## Values of elastic constant C11, formation energy and lattice parameter a for crystals of space group R3 that contain oxygen

This table covers 7 crystals of space group R3 that contain oxygen. For each crystal it gives elastic constant C11, formation energy and lattice parameter a, as calculated with PBEsol in the unnamed code.

\begin{tabular}{lrrr}
\hline
crystal & C11 (GPa) & formation energy (eV/atom) & a (Å) \\
\hline
PbSb2O6 & 86 & -1.1904 & 5.62 \\
La2GaInO6 & 221 & -2.5129 & 5.65 \\
NaHf2BiO6 & 236 & -2.6931 & 5.68 \\
ZnIn2SnO6 & 277 & -1.6015 & 5.40 \\
ScAlGaInO6 & 345 & -2.5286 & 5.12 \\
Mg2TiSiO6 & 370 & -2.9032 & 4.92 \\
MgHfAl2O6 & 371 & -3.1092 & 5.04 \\
\hline
\end{tabular}

In most pairs of crystals, the one with the larger lattice parameter a has the lower elastic constant C11. The tendency fails for NaHf2BiO6 and PbSb2O6. The lattice parameter a is 5.68 Å for NaHf2BiO6 and 5.62 Å for PbSb2O6. The elastic constant C11 is 236 GPa for NaHf2BiO6 and 86 GPa for PbSb2O6, so that of NaHf2BiO6 is higher.